**Data memo: Drude plasma energy and volume per atom of crystals of the CsCl type**

The table lists the Drude plasma energy and volume per atom of 7 crystals of the CsCl type, calculated with PBE+D3(BJ) in VASP. No calculation is needed for the mean atomic mass, which follows from the formula.

| crystal | Drude plasma energy (eV) | mean atomic mass (u) | volume per atom (Å³) |
|---|---|---|---|
| LiAg | 7.8 | 57.4 | 14.608 |
| CdAg | 9.2 | 110.1 | 18.421 |
| LuAg | 5.3 | 141.4 | 21.777 |
| LiLu | 3.8 | 91.0 | 22.691 |
| LuAu | 5.9 | 186.0 | 21.285 |
| LiIn | 8.0 | 60.9 | 18.304 |
| MgAg | 8.6 | 66.1 | 17.447 |

- The volume per atom and the Drude plasma energy tend to move in opposite directions. Where the volume per atom is larger, the Drude plasma energy is mostly lower.
- The tendency does not hold for CdAg and LiAg. Although CdAg has the larger volume per atom, 18.421 Å³ against 14.608 Å³, its Drude plasma energy of 9.2 eV is higher than the 7.8 eV of LiAg.
- The Drude plasma energy is highest for CdAg, at 9.2 eV, and lowest for LiLu, at 3.8 eV.
- The 3 crystals that contain lutetium have a mean Drude plasma energy of 5.0 eV. The others average 8.4 eV.